### Densities of states near the Fermi level across crystals with the cubic Laves structure

This page collects 6 crystals with the cubic Laves structure together with their densities of states near the Fermi level, which we calculated with r2SCAN using Quantum ESPRESSO. The geometries were taken from an earlier relaxation with PBEsol. The mean atomic mass is included for reference and is fixed by the formula, not by any calculation.

| crystal | mean atomic mass (u) | DOS within 0.2 eV of the Fermi level (states/eV per atom) |
|---|---|---|
| Li2Y | 34 | 0.847 |
| Li2La | 51 | 1.234 |
| ZrZn2 | 74 | 1.180 |
| ZrCr2 | 65 | 0.560 |
| HfV2 | 93 | 2.260 |
| HfTa2 | 180 | 2.047 |

On the whole, the density of states near the Fermi level follows the mean atomic mass: where the mean atomic mass is higher, the density of states near the Fermi level tends to be higher too. ZrZn2 and Li2La break the pattern: ZrZn2 has the higher mean atomic mass of the two (74 u versus 51 u), and still its density of states near the Fermi level (1.180 states/eV per atom) is lower than that of Li2La (1.234 states/eV per atom). Of all the crystals in the table, HfV2 has the highest density of states near the Fermi level at 2.260 states/eV per atom, while ZrCr2 has the lowest at 0.560 states/eV per atom.